The mean nearest-neighbour distance, layer spacing and energy above the bulk of sheets that contain tellurium compared

In the table that follows, each of 11 sheets that contain tellurium is listed with its mean nearest-neighbour distance, layer spacing and energy above the bulk, as calculated in UPET with PET-OMat-S+D3(BJ).

```
crystal,form,mean nearest-neighbour distance (Å),layer spacing (Å),energy above the bulk (J/m²)
BiSbTe3,2 layers,3.0534,10.164,0.4
Bi2Sb2Te5Se,3 layers,3.0290,10.024,0.4
Bi2TeSe2,2 layers,2.9444,9.783,0.3
InSb3Te4Se2,2 layers,2.9160,9.665,0.4
InSbTe2Se,2 layers,2.9153,9.393,0.4
ZrTe5,2 layers,2.8910,7.096,0.4
Bi2Sb2TeSe4S,2 layers,2.8299,9.630,0.4
SbAsTeSe2,2 layers,2.7795,9.373,0.4
GaIn3Te2Se2,2 layers,2.6568,8.554,0.3
GaInTeSe,4 layers,2.6436,8.224,0.3
Ga2TeS,4 layers,2.4798,7.967,0.3
```

Broadly speaking, the crystals with a larger mean nearest-neighbour distance are also those with a larger layer spacing, though the link is a tendency rather than a rule. A case that runs against it is ZrTe5, whose mean nearest-neighbour distance of 2.8910 Å exceeds the 2.6568 Å of GaIn3Te2Se2, while its layer spacing of 7.096 Å is smaller than the value for GaIn3Te2Se2, 8.554 Å. Of all the crystals in the table, BiSbTe3 has the largest mean nearest-neighbour distance, 3.0534 Å, and Ga2TeS the smallest, 2.4798 Å.